Density and mean nearest-neighbour distance for a set of crystals of three elements

Calculations with PET-OMat-S in UPET 0.3.1 give the density and mean nearest-neighbour distance of the 13 crystals of three elements listed here. The mean atomic mass follows from the formula alone and does not come from the calculations.

```
crystal,structure,density (g/cm³),mean atomic mass (u),mean nearest-neighbour distance (Å)
Ag2Au2Pt,P2/c,15.52,160.95,2.867
TaNbMo2,Cmmm,11.43,116.44,2.771
LiPd2Ge,Heusler,8.62,73.10,2.635
MgHg2N2,I4/mcm,8.51,90.70,2.319
Cu3AuGe4,P2/m,8.27,84.77,2.526
In3Cu4Sn,Pmm2,8.16,89.67,2.630
Y2Ni12As7,P-6,8.05,66.98,2.404
TaNb3P4,Cmmm,7.38,72.95,2.537
LaCu2Si2,I4/mmm,6.24,64.43,2.581
Si3SnC2,I-4m2,4.08,37.83,2.089
Rb2SeBr6,I4/mmm,3.75,81.04,2.881
TiSi6C7,R3m,3.27,21.46,1.905
Al3BN4,P3m1,3.22,18.47,1.770
```

The mean nearest-neighbour distance generally follows the mean atomic mass. A higher mean atomic mass usually comes with a larger mean nearest-neighbour distance, though not in every case. One counterexample is MgHg2N2, whose mean atomic mass of 90.70 u is higher than that of LiPd2Ge (73.10 u), although its mean nearest-neighbour distance, 2.319 Å, is smaller than the 2.635 Å of LiPd2Ge. The largest mean nearest-neighbour distance in the table belongs to Rb2SeBr6 (2.881 Å), the smallest to Al3BN4 (1.770 Å).